The table lists 13 crystals that contain phosphorus together with their minimum direct gap and formation energy, calculated with PBE in CP2K. The column of mean atomic masses does not derive from the calculations. It follows from the composition given by the formula.

```
crystal,structure,minimum direct gap (eV),mean atomic mass (u),formation energy (eV/atom)
Mg2PCl,P3m1,1.8,29,-1.03
YGaP2,P-4m2,0.5,55,-0.64
Al4AsP3,Amm2,1.5,34,-0.62
Mg3P2,P-3m1,1.5,27,-0.58
Al4As3P,I-42m,1.6,45,-0.54
Al5GaSbP5,Cm,0.9,40,-0.53
Al2GaInP4,Pm,1.3,45,-0.50
AlGa2P2N,Cm,0.4,40,-0.47
AlGa3AsP3,Amm2,1.2,50,-0.47
Al3In4As4P3,R3m,0.3,67,-0.37
In5AsP4,Imm2,0.2,77,-0.25
Zn3Sn2PbP6,P-4m2,0.2,69,-0.15
InBSbP,R3m,0.6,70,0.12
```

Crystals with a larger minimum direct gap tend to have a lower mean atomic mass. A counterexample is provided by AlGa3AsP3 and AlGa2P2N. The minimum direct gap is 1.2 eV for AlGa3AsP3 and 0.4 eV for AlGa2P2N, so that of AlGa3AsP3 is larger. The mean atomic mass is 50 u for AlGa3AsP3 and 40 u for AlGa2P2N, so that of AlGa3AsP3 is higher.